# Crystals that contain tin: calculated effective electron masses

Below are 10 crystals that contain tin with their effective electron masses, as calculated using SIESTA with PW91. All geometries come from an earlier relaxation with PBE. The column for mean atomic mass follows from each formula and is not an output of the calculations.

```
crystal              mean atomic mass (u)  electron mass (mₑ)
SnSiO4 (F-43m)                         35               0.506
CaZr2SnO6 (P4/mmm)                     44               0.722
Sr2TiSnO6 (P4/m)                       44               0.426
Sr2ZrSnO6 (P4/mmm)                     48               0.304
KNaLa2Sn4O12 (Pmm2)                    50               0.177
SrSnO3 (I4/mcm)                        51               0.279
BaSr3Sn4O12 (P-42m)                    53               0.276
SrLa2SnO6 (R32)                        58               0.547
SrLu2SnO6 (R32)                        65               0.342
SrSnBi2O6 (R32)                        72               0.591
```

Sorting by effective electron mass does not bring the mean atomic masses into any recognisable pattern. At the top of the effective electron mass range sits CaZr2SnO6 with 0.722 mₑ. At the bottom is KNaLa2Sn4O12 with 0.177 mₑ.